This table covers 16 crystals of the NiAs type. The columns give c-axis thermal expansion coefficient at 300 K and Grüneisen parameter, calculated with PBEsol in Quantum ESPRESSO.

```
crystal  c-axis thermal expansion coefficient at 300 K (×10⁻⁶/K)  Grüneisen parameter at 300 K
PtSn                                                           7                          2.02
VAs                                                            3                          1.59
NbC                                                            6                          1.80
AuSn                                                           9                          2.06
TaN                                                            2                          1.69
AlAg                                                          14                          2.33
TiS                                                            3                          1.77
AlRh                                                           3                          1.97
PdSb                                                          11                          2.10
CdS                                                           22                          2.27
MoP                                                            6                          1.75
NiTe                                                          16                          2.20
NbN                                                            2                          1.66
TiAs                                                          12                          1.32
AlRu                                                          12                          2.21
VP                                                             4                          1.45
```

The Grüneisen parameter is largest for AlAg (2.33) and smallest for TiAs (1.32). Where the Grüneisen parameter is larger, the c-axis thermal expansion coefficient at 300 K is mostly larger too. Compare AlRh and TiAs. For AlRh, the Grüneisen parameter is 1.97, for TiAs it is 1.32. So the Grüneisen parameter of AlRh is larger. But the c-axis thermal expansion coefficient at 300 K of AlRh, 3 ×10⁻⁶/K, is smaller than that of TiAs, 12 ×10⁻⁶/K. 3 crystals contain aluminium. Their mean Grüneisen parameter is 2.17. For the others it is 1.82.